For 9 crystals of three elements I calculated the elastic constant C13, volume per atom and minimum optical phonon frequency with PET-OMat-S, using UPET 0.3.1, and collected the results in the table below. Only the mean atomic mass is not a result of the calculations, since it is just the formula weight divided by the number of atoms.

```
crystal    structure  C13 (GPa)  mean atomic mass (u)  volume per atom (Å³)  min. optical phonon at Γ (cm⁻¹)
Sn4SeS7          R3m       15.6                    65                 24.67                            60.54
Ga5Bi2Sb3        R3m       17.6                   113                 31.52                            25.22
In7As6P           R3       25.7                    92                 29.18                            56.46
Ge2Sn3C9         R3m       36.6                    44                 12.14                            32.21
In4NiAu       P4/mmm       44.7                   119                 22.35                            68.74
La2PN         P4/mmm       48.5                    81                 23.56                          -201.05
TaSi7C8          R3m       76.5                    30                 10.95                            59.85
Mn3Au3O8         R32      111.0                    63                 13.34                          -101.13
VCr5C4         P-3m1      150.8                    36                  9.80                           -90.80
```

The elastic constant C13 ranges from 15.6 GPa for Sn4SeS7 up to 150.8 GPa for VCr5C4. There is a general tendency for the elastic constant C13 to be lower when the volume per atom is larger, but it is a tendency, not a strict rule. For La2PN and Ge2Sn3C9, the volume per atom is 23.56 Å³ and 12.14 Å³, and the elastic constant C13 is 48.5 GPa and 36.6 GPa. Here the crystal with the larger volume per atom has the higher elastic constant C13, against the tendency.

A quick word on the table: negative phonon frequencies are really imaginary frequencies, written with a minus sign by convention. Any such mode means that the structure isn't stable in this form.